### Calculated volume per atom and formation energy of crystals of three elements

Calculations with PBEsol in VASP 6.6.1 were performed for 16 crystals of three elements, and the resulting volume per atom and formation energy are collected in the table below.

| crystal | structure | volume per atom (Å³) | formation energy (eV/atom) |
|---|---|---|---|
| WSi3O8 | Cmmm | 8.74 | −2.4113 |
| HfSiO4 | P4/mmm | 9.33 | −2.5283 |
| Ti6CN5 | C2/m | 9.40 | −1.8028 |
| Ti5CN4 | R-3m | 9.42 | −1.7591 |
| HfW3O8 | P2/m | 11.43 | −2.2616 |
| Hf3CN2 | C2/m | 11.62 | −1.7135 |
| TiNb3C2 | Cm | 13.49 | −0.6008 |
| InPbO3 | cubic perovskite | 14.34 | −0.9530 |
| ThRu3Si2 | P6/mmm | 16.10 | −0.7548 |
| In4CuAu | I422 | 20.43 | −0.0967 |
| RuPbS4 | Cmmm | 21.50 | 0.0095 |
| GaCuTe2 | R-3m | 21.86 | −0.1033 |
| CoAuSb4 | P2/m | 22.55 | −0.1608 |
| NaAgSe | P4/mmm | 22.93 | −0.4985 |
| Sc5Al2Sb7 | C2/m | 24.37 | −0.6085 |
| SiGeSn | Imm2 | 25.18 | 0.0907 |

In this set, the formation energy is highest for SiGeSn and lowest for HfSiO4, with values of 0.0907 eV/atom and −2.5283 eV/atom. As a rule, the crystals with the larger volume per atom are also those with the higher formation energy. Sc5Al2Sb7 and In4CuAu run against this tendency. Although Sc5Al2Sb7 has the larger volume per atom (24.37 Å³, compared with 20.43 Å³ for In4CuAu), its formation energy of −0.6085 eV/atom is lower than the −0.0967 eV/atom of In4CuAu. A mean formation energy of −2.1678 eV/atom is found for the 3 crystals that contain hafnium, compared with −0.7423 eV/atom for the rest.